Computed effective hole mass and effective electron mass for crystals that contain selenium

The following table gives calculated values of effective hole mass and effective electron mass for 19 crystals that contain selenium. The calculations were carried out in VASP 6.6.1 at the PBEsol level.

```
crystal,structure,hole mass (mₑ),electron mass (mₑ)
Mg2SeS,R3m,0.566,0.220
In2Se2S,P1,0.361,0.135
ZrCdAu6SeS5,P1,1.548,0.313
Cs2Y2Hg2Se5S,Amm2,0.439,0.232
MgPb4SeS4,Cm,0.189,0.216
AlGaCu2Se4,P222_1,0.199,0.073
MgZnTeSe,R3m,0.248,0.126
Rb2Pt3Se4,Fmmm,0.648,0.641
Hf3SnSe8,P-4,1.364,0.580
Mg3ZnSe4,R-3m,0.552,0.259
Na5InSe4,P2_1/m,0.462,0.199
MgPb2TeSe2,Imm2,0.177,0.182
CsYCdSe3,Cmcm,0.444,0.236
BeCd4Te3Se2,Imm2,0.184,0.083
Sn4TeSe4S3,P3m1,0.582,0.397
Mg3Hg3SeS5,P31m,0.257,0.095
Mg2Zn2Te2SeS,Pm,0.393,0.154
Cd2SeS,Pm,0.234,0.081
Zn2Cd3Se5,R3m,0.176,0.061
```

The effective electron mass and the effective hole mass broadly rise together: crystals whose effective electron mass is larger usually also have a larger effective hole mass. An exception to the trend appears when MgPb4SeS4 is compared with In2Se2S. The effective electron mass of MgPb4SeS4, 0.216 mₑ, is larger than that of In2Se2S, 0.135 mₑ, and still its effective hole mass is smaller, 0.189 mₑ against 0.361 mₑ.